Calculated elastic constant C33, minimum direct gap, formation energy and bulk modulus for crystals of three elements

r2SCAN calculations in the unnamed code supply the elastic constant C33, minimum direct gap, formation energy and bulk modulus for the 8 crystals of three elements of this table.

```
crystal,structure,C33 (GPa),minimum direct gap (eV),formation energy (eV/atom),bulk modulus (GPa)
Rb3As5O9,P31m,27,3.62,-1.53,16.2
LiNbO3,R-3,132,4.43,-2.77,90.6
Ca3MgO4,P4/mmm,242,4.39,-3.07,122.1
GaInO3,R3c,254,2.51,-1.93,186.2
Al3InO6,R-3,328,4.70,-2.81,194.4
ZnSnO3,R3c,272,2.00,-1.74,194.8
Ga2InN3,P-3m1,478,1.88,-0.03,218.8
AlGaO3,R3c,427,4.90,-2.68,244.1
```

- At 478 GPa, the elastic constant C33 of Ga2InN3 is the highest in the table. That of Rb3As5O9, at 27 GPa, is the lowest.
- As a rule, the elastic constant C33 is higher where the bulk modulus is higher, with some exceptions.
- ZnSnO3 runs against this: its bulk modulus is higher than that of Al3InO6 (194.8 GPa against 194.4 GPa), yet its elastic constant C33 is lower (272 GPa against 328 GPa).
- The 3 crystals that contain gallium have a mean elastic constant C33 of 386 GPa. The others average 200 GPa.